For 6 crystals that contain indium I give here the net spin moment per atom and density of states near the Fermi level. The values come from my own calculations with PBEsol, run in FLEUR. Before these calculations I relaxed the crystal structures with a different method, PBE. The mean atomic mass in the table is not a result of the calculations. It follows directly from the formula.

```
crystal             mean atomic mass (u)  net moment per atom (μB)  DOS within 0.2 eV of the Fermi level (states/eV per atom)
Mn3InC (Pm-3m)                     58.33                      1.16                                                       1.10
MnInNi2 (Heusler)                  71.79                      1.06                                                       0.69
Mn6GaInC2 (P4/mmm)                 53.82                      0.96                                                       0.77
InCoNi (P6_3/mmc)                  77.48                      0.32                                                       1.29
TiInAs2 (P3m1)                     78.13                      0.17                                                       0.76
CeIn5Rh (P4/mmm)                  116.73                      0.11                                                       1.03
```

A higher mean atomic mass mostly goes with a smaller net spin moment per atom in this table. Compare Mn3InC and Mn6GaInC2. Although the mean atomic mass of Mn3InC (58.33 u) is higher than that of Mn6GaInC2 (53.82 u), the net spin moment per atom of Mn3InC (1.16 μB) is larger than that of Mn6GaInC2 (0.96 μB). Among the crystals that contain manganese, 3 in all, the net spin moment per atom averages 1.06 μB. The remaining crystals average 0.20 μB. No crystal here exceeds the net spin moment per atom of Mn3InC, which is 1.16 μB, and none falls below that of CeIn5Rh, which is 0.11 μB.